**Calculated band gap and volume per atom for crystals that contain scandium**

Calculations with PBE in the unnamed plane-wave code gave the band gap and volume per atom of 11 crystals that contain scandium shown in the table. The mean atomic mass is not a calculated result. It follows from the chemical formula.

```
crystal      structure  band gap (eV)  mean atomic mass (u)  volume per atom (Å³)
Sc2TaNbAgAu         Cm           0.00                   111                  19.3
KScAl2Au2           Cm           0.00                    89                  22.5
LuSc7Te            P-6           0.00                    69                  24.9
Sc4Se3S          Pm-3m           0.00                    56                  19.8
Sc6In2CN         Fm-3m           0.00                    53                  18.4
Sc4AlCu3         Im-3m           0.00                    50                  18.0
LuScAlGaO6          R3           4.20                    41                  10.8
Sc3InN4          P-6m2           1.21                    38                  13.9
YSc2Al2InN6         P1           2.43                    36                  13.7
ScTi3Al12         P4mm           0.00                    32                  16.2
Sc2AlN3          P-3m1           0.42                    26                  10.5
```

The data show a general tendency for volume per atom to increase as mean atomic mass increases. The tendency does not hold for LuScAlGaO6 compared with ScTi3Al12. Although LuScAlGaO6 has the higher mean atomic mass (41 u, against 32 u for ScTi3Al12), its volume per atom of 10.8 Å³ is smaller than the 16.2 Å³ of ScTi3Al12. Of all entries, LuSc7Te has the largest volume per atom, at 24.9 Å³, and Sc2AlN3 the smallest, at 10.5 Å³.